Lattice parameter a and density in a set of crystals with the zinc-blende structure

Below you'll find lattice parameter a and density of 11 crystals with the zinc-blende structure, as calculated with HF in VASP 6.6.1. Mean atomic masses are taken from the formulas rather than calculated.

\begin{tabular}{lrrr}
\hline
crystal & a (Å) & density (g/cm³) & mean atomic mass (u) \\
\hline
BN & 3.60 & 3.53 & 12.4 \\
MgO & 4.55 & 2.84 & 20.2 \\
BeS & 4.93 & 2.27 & 20.5 \\
ZnS & 5.58 & 3.73 & 48.7 \\
MgS & 5.72 & 2.00 & 28.2 \\
GaAs & 5.73 & 5.12 & 72.3 \\
CdS & 6.03 & 4.38 & 72.2 \\
HgS & 6.06 & 6.95 & 116.3 \\
InAs & 6.14 & 5.44 & 94.9 \\
HgTe & 6.65 & 7.42 & 164.1 \\
SnSe & 6.94 & 3.93 & 98.8 \\
\hline
\end{tabular}

For BN the lattice parameter a is 3.60 Å, the smallest in the set, whereas SnSe reaches 6.94 Å, the largest. By and large, the lattice parameter a is larger for crystals whose mean atomic mass is higher. ZnS goes against this: its mean atomic mass is higher than that of MgS (48.7 u against 28.2 u), yet its lattice parameter a is smaller, 5.58 Å against 5.72 Å. Each heavier member of the group gives a larger value of lattice parameter a: ZnS 5.58 Å, CdS 6.03 Å, HgS 6.06 Å.